For 17 crystals that contain lead, formation energy, density and mean nearest-neighbour distance were calculated with PBE using VASP. The results are tabulated below. The mean atomic mass is derived from the formula rather than computed.

<table>
<tr><th>crystal</th><th>structure</th><th>mean atomic mass (u)</th><th>formation energy (eV/atom)</th><th>density (g/cm³)</th><th>mean nearest-neighbour distance (Å)</th></tr>
<tr><td>InPb</td><td>I-4m2</td><td>161.01</td><td>0.109</td><td>8.7</td><td>3.18</td></tr>
<tr><td>Ca3LaPb8</td><td>P-4m2</td><td>159.73</td><td>-0.229</td><td>7.7</td><td>3.19</td></tr>
<tr><td>Hg2Pb2Te3Se</td><td>Cm</td><td>159.67</td><td>-0.263</td><td>7.3</td><td>2.85</td></tr>
<tr><td>Pb4Sb2O</td><td>I4/mmm</td><td>155.47</td><td>-0.239</td><td>8.9</td><td>2.77</td></tr>
<tr><td>Hg6PbS7</td><td>R3m</td><td>116.80</td><td>-0.150</td><td>6.9</td><td>2.61</td></tr>
<tr><td>SrTiBePb2</td><td>P4/nmm</td><td>111.78</td><td>-0.002</td><td>7.5</td><td>2.85</td></tr>
<tr><td>SrPbP</td><td>P-6m2</td><td>108.60</td><td>-0.436</td><td>6.0</td><td>3.07</td></tr>
<tr><td>Sn2Pb2P2BrCl</td><td>P2/m</td><td>103.64</td><td>-0.385</td><td>6.1</td><td>2.94</td></tr>
<tr><td>Cs2Pb2Br3Cl3</td><td>P-4m2</td><td>102.63</td><td>-1.464</td><td>4.2</td><td>3.16</td></tr>
<tr><td>Pb2ClOF</td><td>Cmme</td><td>96.97</td><td>-1.598</td><td>7.3</td><td>2.55</td></tr>
<tr><td>TaPbO3</td><td>cubic perovskite</td><td>87.23</td><td>-2.049</td><td>10.6</td><td>2.21</td></tr>
<tr><td>CdPbCl4</td><td>P4/mmm</td><td>76.90</td><td>-1.021</td><td>4.8</td><td>2.92</td></tr>
<tr><td>SrHf2PbO6</td><td>Pmm2</td><td>74.78</td><td>-2.981</td><td>8.6</td><td>2.17</td></tr>
<tr><td>V6GaPb</td><td>Pm-3</td><td>72.82</td><td>0.058</td><td>8.1</td><td>2.40</td></tr>
<tr><td>PbTiO3</td><td>Imma</td><td>60.61</td><td>-2.302</td><td>8.1</td><td>2.12</td></tr>
<tr><td>BaMn2PbO6</td><td>P-6m2</td><td>55.04</td><td>-1.850</td><td>6.7</td><td>2.10</td></tr>
<tr><td>Si7PbC8</td><td>P3m1</td><td>31.24</td><td>0.068</td><td>4.6</td><td>1.91</td></tr>
</table>

The largest mean nearest-neighbour distance is found for Ca3LaPb8 and the smallest mean nearest-neighbour distance for Si7PbC8, at 3.19 Å and 1.91 Å. The mean atomic mass and the mean nearest-neighbour distance largely follow each other: a higher mean atomic mass usually comes with a larger mean nearest-neighbour distance. Pb4Sb2O departs from this. Its mean atomic mass is higher than that of Cs2Pb2Br3Cl3 (155.47 u against 102.63 u), yet its mean nearest-neighbour distance is smaller (2.77 Å against 3.16 Å). The tendency also fails for Hg6PbS7 and CdPbCl4. With mean atomic mass values of 116.80 u and 76.90 u, Hg6PbS7 has the higher mean atomic mass, yet its mean nearest-neighbour distance, 2.61 Å, is smaller than that of CdPbCl4, 2.92 Å.